### Density, volume per atom and band gap computed for crystals that contain magnesium

Table 1 gives calculated values of density, volume per atom and band gap for 10 crystals that contain magnesium. The calculations used r2SCAN and were run in the unnamed plane-wave code. The mean atomic mass requires no calculation beyond the formula of each crystal.

```
crystal             density (g/cm³)  mean atomic mass (u)  volume per atom (Å³)  band gap (eV)
Y3Mg3Ag2Au (Amm2)              6.02                    84                  23.1            0.0
Mg2NiH4 (Cmmm)                 2.89                    16                   9.1            0.0
LiMg (P4/mmm)                  1.29                    16                  20.2            0.0
Mg4SiGe (P4/mmm)               2.56                    33                  21.4            0.3
MgZn3S4 (R-3m)                 4.37                    44                  16.6            0.8
Mg2BiSb3O12 (Cmm2)             6.49                    45                  11.6            1.2
MgGa2Te4 (I-4)                 4.90                    96                  32.7            1.8
MgHfAl2O6 (R32)                6.26                    35                   9.4            4.5
Mg2HfSnO6 (R3)                 6.52                    44                  11.3            4.7
MgTa2O6 (C2/m)                 7.20                    54                  12.4            5.0
```

The data show a tendency for the density and the band gap to move together. A crystal with a higher density mostly has a larger band gap. Y3Mg3Ag2Au runs against this tendency when compared with Mg4SiGe. Its density is higher, with 6.02 g/cm³ as opposed to 2.56 g/cm³. Its band gap, however, is smaller, with 0.0 eV as opposed to 0.3 eV.